## Band gap and mean nearest-neighbour distance of films with (11-20) faces that contain phosphorus

The table lists band gap and mean nearest-neighbour distance for 18 films with (11-20) faces that contain phosphorus, calculated at the r2SCAN level with VASP.

| crystal | crystal structure | film | band gap (eV) | mean nearest-neighbour distance (Å) |
|---|---|---|---|---|
| GaP(11-20) | wurtzite | 7.7 Å | 2.0 | 2.32 |
| B2PN(11-20) | R3m | 4.3 Å | 0.0 | 1.61 |
| SrZrPI(11-20) | R3m | 6.0 Å | 0.0 | 2.78 |
| Al2SbP(11-20) | R3m | 8.3 Å | 1.2 | 2.42 |
| Al2InBP4(11-20) | P3m1 | 5.6 Å | 0.6 | 2.21 |
| Al3In2P5(11-20) | R3m | 6.0 Å | 0.9 | 2.39 |
| GaInP2(11-20) | R3m | 4.0 Å | 2.2 | 2.34 |
| AlP(11-20) | NiAs type | 8.9 Å | 0.0 | 2.42 |
| Al2InP3(11-20) | P3m1 | 8.0 Å | 1.8 | 2.36 |
| NbP(11-20) | WC type | 6.6 Å | 0.0 | 2.47 |
| Ga3In2As4P(11-20) | R3m | 6.1 Å | 0.7 | 2.45 |
| MoP(11-20) | WC type | 8.0 Å | 0.0 | 2.41 |
| In2AsP(11-20) | R-3m | 5.9 Å | 0.0 | 2.72 |
| AlGaIn3P5(11-20) | R3m | 8.1 Å | 1.7 | 2.41 |
| Ca2PI(11-20) | R-3m | 4.3 Å | 2.0 | 2.81 |
| AlGa3InP5(11-20) | R3m | 7.8 Å | 1.6 | 2.35 |
| Nb2PC(11-20) | P6_3/mmc | 4.9 Å | 0.0 | 2.24 |
| CaCd2P2(11-20) | P-3m1 | 6.5 Å | 0.8 | 2.66 |

Ga3In2As4P(11-20) and AlGaIn3P5(11-20) have nearly the same mean nearest-neighbour distance (2.45 Å and 2.41 Å) but clearly different band gaps (0.7 eV and 1.7 eV). No clear trend links the mean nearest-neighbour distance to the band gap for these crystals. The 5 crystals that contain gallium have a mean band gap of 1.6 eV, against 0.6 eV for the rest.